The rows hold 10 crystals of four elements. Their mean nearest-neighbour distance, density and formation energy are calculated values, obtained with PBE+D3(BJ) in VASP. The mean atomic masses need no calculation. The formulas fix them.

```
crystal	mean nearest-neighbour distance (Å)	density (g/cm³)	formation energy (eV/atom)	mean atomic mass (u)
GaIn3Se3S (Pm)	2.5403	5.189	-0.511	85
Zr4TeSe6S (P3m1)	2.6794	5.642	-1.323	83
TaAgP2Se6 (C2)	2.3487	5.906	-0.171	82
GeSbAsSe4 (R3m)	2.7226	6.125	-0.062	84
CdHgSeS (P3m1)	2.5768	6.441	-0.371	106
ScCuBi2Se5 (P3m1)	2.6890	6.834	-0.645	102
HfGa2CdO6 (P-3m1)	1.9804	7.318	-2.152	53
Bi4P2Te5Se (P3m1)	2.9262	7.676	-0.084	135
HfNbPtSe6 (P3m1)	2.5941	7.895	-0.813	104
TiWMo2Te8 (Pm)	2.7328	8.258	-0.285	120
```

The largest mean nearest-neighbour distance belongs to Bi4P2Te5Se (2.9262 Å), and the smallest mean nearest-neighbour distance to HfGa2CdO6 (1.9804 Å). Mean atomic mass and mean nearest-neighbour distance go together, as a rule. A higher mean atomic mass mostly comes with a larger mean nearest-neighbour distance. CdHgSeS breaks the tendency. With 106 u, its mean atomic mass is higher than the 84 u of GeSbAsSe4. Its mean nearest-neighbour distance of 2.5768 Å is smaller than the 2.7226 Å of GeSbAsSe4.